# Crystals that contain aluminium: volume per atom and density

The table holds calculated volume per atom and density. It covers 16 crystals that contain aluminium. The method is PET-MAD-S 1.6, and the program is UPET. The mean atomic mass is derived from the formula, not from the calculations.

| crystal | volume per atom (Å³) | mean atomic mass (u) | density (g/cm³) |
|---|---|---|---|
| Sc3Al3Ga2P8 (Cmm2) | 22.553 | 38 | 2.775 |
| Al4Sb3P (Cm) | 27.013 | 63 | 3.874 |
| Al5Rh (I4/mcm) | 16.362 | 40 | 4.022 |
| Al5Sb3As2 (Imm2) | 26.751 | 65 | 4.035 |
| GaAl3As4 (Amm2) | 22.895 | 56 | 4.083 |
| AlIn3P4 (P3m1) | 24.368 | 62 | 4.219 |
| Al6Cu2Ru (Cmmm) | 16.231 | 43 | 4.434 |
| Al2GaSb3 (Imm2) | 29.348 | 81 | 4.611 |
| Al3Ga3As2N4 (Pmm2) | 14.076 | 41 | 4.876 |
| AlGa2InSb4 (R3m) | 30.572 | 96 | 5.216 |
| TiAl4W (Amm2) | 15.237 | 57 | 6.169 |
| ScAlGaInN4 (Imma) | 10.324 | 39 | 6.283 |
| TaAlO4 (P2/c) | 10.051 | 45 | 7.487 |
| Hf2VAlO8 (I-4) | 10.248 | 47 | 7.601 |
| AlWO4 (C2/m) | 9.909 | 46 | 7.676 |
| AlRu7 (Fm-3m) | 13.591 | 92 | 11.217 |

- Where the density is higher, the volume per atom is usually smaller.
- AlGa2InSb4 and Al5Rh run against this tendency. The density of AlGa2InSb4 is higher, at 5.216 g/cm³ against 4.022 g/cm³. Yet its volume per atom is larger, at 30.572 Å³ against 16.362 Å³.
- Compared with Al5Rh, the crystal AlGa2InSb4 has more volume per atom and a higher density. Heavier atoms explain this. The mean atomic masses are 96 u for AlGa2InSb4 and 40 u for Al5Rh.
- Al5Rh and Al5Sb3As2 are close in density (4.022 g/cm³ and 4.035 g/cm³). They are far apart in volume per atom (16.362 Å³ and 26.751 Å³).